For this report, 9 crystals that contain lead were studied. Their band gaps, as calculated with PBEsol in VASP, are shown in the table. Before these calculations, the crystal structures were relaxed with r2SCAN, which is another method. It should be said that the mean atomic mass is taken from the formula and not from the calculations.

| crystal | band gap (eV) | mean atomic mass (u) |
|---|---|---|
| HgRhPb4 (I422) | 0.00 | 188.7 |
| Pb5Se2S3 (Immm) | 0.30 | 129.0 |
| SiGe2Pb (P1) | 0.00 | 95.1 |
| SiGe2Pb (R3m) | 0.00 | 95.1 |
| SiGe2Pb (Cm) | 0.00 | 95.1 |
| BaSn2PbO6 (P4/mmm) | 1.05 | 67.8 |
| Ba2TiPbO6 (Amm2) | 0.70 | 62.6 |
| ZrIn2PbO6 (R32) | 1.81 | 62.4 |
| Sc2PbB2O7 (R32) | 4.05 | 35.9 |

- The 4 crystals that contain oxygen have a mean band gap of 1.90 eV, while the others have a mean band gap of 0.06 eV.
- Crystals with a larger band gap mostly have a lower mean atomic mass, although this is a tendency and not a strict rule.
- Pb5Se2S3 and SiGe2Pb (P1) go against this tendency. Pb5Se2S3 has the larger band gap of the two (0.30 eV against 0.00 eV), but its mean atomic mass (129.0 u) is higher than that of SiGe2Pb (P1) (95.1 u).